## Table of minimum direct gaps for crystals of three elements

I calculated the minimum direct gaps of 16 crystals of three elements with LDA, using VASP 6.6.1, and the values are collected in the table below. The structures themselves come from an earlier relaxation with r2SCAN. The mean atomic mass is not something I calculated. It follows directly from the formula.

| crystal | minimum direct gap (eV) | mean atomic mass (u) |
|---|---|---|
| ScAlN2 (P3m1) | 2.712 | 25 |
| ZrSi2O6 (C222) | 5.056 | 27 |
| ScNbO4 (P-4m2) | 2.124 | 34 |
| MgMoN2 (P6_3/mmc) | 1.591 | 37 |
| ZnGeO3 (R-3) | 2.655 | 37 |
| Sc2InN3 (P-3m1) | 1.363 | 41 |
| YOF (P4/nmm) | 5.049 | 41 |
| GaCuO2 (R-3m) | 1.729 | 41 |
| ScInN2 (C2/m) | 1.349 | 47 |
| Rb2PdCl6 (Fm-3m) | 1.113 | 54 |
| GeSnN2 (Ima2) | 1.522 | 55 |
| CdSn2O3 (C2/m) | 1.602 | 66 |
| BaSnS2 (P2_1/c) | 1.698 | 80 |
| Al2Ga3Sb5 (Imm2) | 0.383 | 87 |
| ZrSnSe4 (I-4) | 1.027 | 88 |
| Cd3Te2Se (Imm2) | 0.284 | 112 |

- I see a general trend: a higher mean atomic mass usually comes with a smaller minimum direct gap.
- Compare BaSnS2 with Sc2InN3. The mean atomic mass of BaSnS2 is 80 u, that of Sc2InN3 41 u, but the minimum direct gap of BaSnS2, 1.698 eV, is larger than that of Sc2InN3, 1.363 eV.
- The same happens with YOF and ScNbO4. The mean atomic mass is 41 u for YOF and 34 u for ScNbO4, so the mean atomic mass of YOF is higher, and still the minimum direct gap of YOF (5.049 eV) is larger than that of ScNbO4 (2.124 eV).
- The 6 crystals that contain oxygen have a mean minimum direct gap of 3.036 eV. For the others it is 1.304 eV.